The following table gives calculated elastic constant C13, volume per atom and elastic constant C11 for 12 crystals of space group R-3. The calculations used SevenNet-l3i5 and were carried out with SevenNet 0.13.0. The mean atomic mass is determined by the formula and is therefore independent of the method used.

| crystal | C13 (GPa) | volume per atom (Å³) | mean atomic mass (u) | C11 (GPa) |
|---|---|---|---|---|
| InSbF6 | 7.7 | 17.262 | 44 | 23.15 |
| Li2NbSbS6 | 26.4 | 20.143 | 42 | 53.87 |
| CoCu5Sn6 | 60.5 | 18.809 | 91 | 95.46 |
| Al3GaSe6 | 25.0 | 22.181 | 62 | 106.31 |
| InCuC2O6 | 59.5 | 10.718 | 30 | 162.81 |
| Li16Sb2N8O | 51.9 | 9.977 | 18 | 168.93 |
| Sc2SnPbO6 | 62.9 | 14.567 | 51 | 204.58 |
| CuGeO3 | 106.2 | 10.085 | 37 | 266.81 |
| FeCo12Ir | 38.7 | 11.207 | 68 | 301.05 |
| ScAlO3 | 110.2 | 10.296 | 24 | 336.38 |
| Al3InO6 | 63.1 | 10.370 | 29 | 375.97 |
| AlGaO3 | 111.3 | 9.388 | 29 | 386.80 |

Across the table, the elastic constant C13 mostly rises with the elastic constant C11, though not in every case. The tendency does not hold for FeCo12Ir and CoCu5Sn6. Although the elastic constant C11 of FeCo12Ir is higher (301.05 GPa compared with 95.46 GPa), its elastic constant C13, 38.7 GPa, is lower than that of CoCu5Sn6, 60.5 GPa.